Results on Fermi velocity, maximum atomic spin moment and degree of spin polarisation near the Fermi level for crystals that contain platinum

For 14 crystals that contain platinum, Fermi velocity, maximum atomic spin moment and degree of spin polarisation near the Fermi level were calculated with Quantum ESPRESSO 7.5 at the PBE level, and the results are collected below. As input, the calculations used structures previously relaxed with PBEsol.

```
crystal,structure,mean Fermi velocity (×10⁵ m/s),max. spin moment of an atom (μB),degree of spin polarisation (%)
FeCoPt,Imm2,2.8,2.77,68
MnCoPt2,P3m1,3.1,3.31,2
FeCoPt2,Pmmm,3.2,3.00,60
FePt,CsCl type,3.2,3.04,81
CoNiPt,P3m1,3.3,1.89,70
CoNiPt,Imm2,3.4,1.92,61
Co2PtRh,R-3m,3.4,1.96,51
MnFePt2,Pmmm,3.4,3.48,21
FeCoNiPt,Pmmm,3.6,2.91,50
FeNiPt2,P4/mmm,3.7,3.18,54
CoCuPt,P3m1,3.8,1.84,63
FePdPt2,Pmmm,3.8,3.13,7
FePt3,Cmmm,3.9,3.17,34
MnNiPtGe,F-43m,4.8,3.56,18
```

Where the degree of spin polarisation near the Fermi level is higher, the maximum atomic spin moment is usually smaller. The trend does not hold for FePt and CoNiPt (Imm2). Although FePt has the higher degree of spin polarisation near the Fermi level (81 % against 61 %), its maximum atomic spin moment is larger: 3.04 μB against 1.92 μB. Ranked by degree of spin polarisation near the Fermi level, FePt stands at the top with 81 % and MnCoPt2 at the bottom with 2 %. With almost equal degrees of spin polarisation near the Fermi level, 60 % for FeCoPt2 and 61 % for CoNiPt (Imm2), the two still differ in maximum atomic spin moment: 3.00 μB against 1.92 μB. Taking the 3 crystals that contain manganese separately, their mean degree of spin polarisation near the Fermi level is 14 %, and that of the others 54 %.